Calculated net spin moment per atom and work function for 8 films that contain phosphorus are tabulated here. Method: PBEsol, program: VASP.

```
crystal         crystal structure                    film  net moment per atom (μB)  work function (eV)
DyP(001)                rock salt                   5.6 Å                      2.46                 4.1
Mn2PtRuP2(100)             Pmn2_1                   3.6 Å                      1.27                 4.6
Mn2CoNiP2(010)             P2_1/m                   3.4 Å                      1.19                 4.6
MnCoP(010)                   Pnma                   5.1 Å                      1.00                 4.7
BaMn2SbP(101)                   –  7 Å, Sb at the surface                      0.88                 4.3
Fe2Sb3P(010)                    –  13 Å, P at the surface                      0.19                 4.7
CeRuPO(100)                P4/nmm                   7.9 Å                      0.11                 3.8
LaCo2P2(101)               I4/mmm                  10.6 Å                      0.00                 4.5
```

Crystals that contain cobalt, 3 in all, show a mean work function of 4.6 eV. For the others the mean is 4.3 eV. No clear link between the work function and the net spin moment per atom is visible here.